**Computed elastic constant C12 and formation energy for crystals of space group P3m1**

Calculations with PET-OMat-S, carried out in UPET, provide the elastic constant C12 and formation energy of the 9 crystals of space group P3m1 listed below.

```
crystal     C12 (GPa)  formation energy (eV/atom)
ZnPbS2          26.67                      −0.532
Ta3NbAl8        80.45                      −0.219
VSnBC          115.27                       0.245
AlGa2InSb4      29.43                      −0.117
NbWSi2C4       117.53                       0.128
LaZnAuAs2       42.12                      −0.693
Zn3Hg3SeS5      41.39                      −0.431
Cu3AgPt2       121.08                      −0.072
AlInP2          47.39                      −0.401
```

The data indicate that elastic constant C12 and formation energy tend to increase together. A higher elastic constant C12 is mostly accompanied by a higher formation energy. One exception is LaZnAuAs2, compared with AlGa2InSb4. Although the elastic constant C12 of LaZnAuAs2 is higher (42.12 GPa against 29.43 GPa), its formation energy (−0.693 eV/atom) is lower than that of AlGa2InSb4 (−0.117 eV/atom). A mean formation energy of −0.552 eV/atom is obtained for the 3 crystals that contain zinc, against −0.073 eV/atom for all others. The highest formation energy in the table belongs to VSnBC (0.245 eV/atom). The lowest belongs to LaZnAuAs2 (−0.693 eV/atom). Calculations of this kind do not establish whether all of these crystals can be made, and some of them exist only on paper.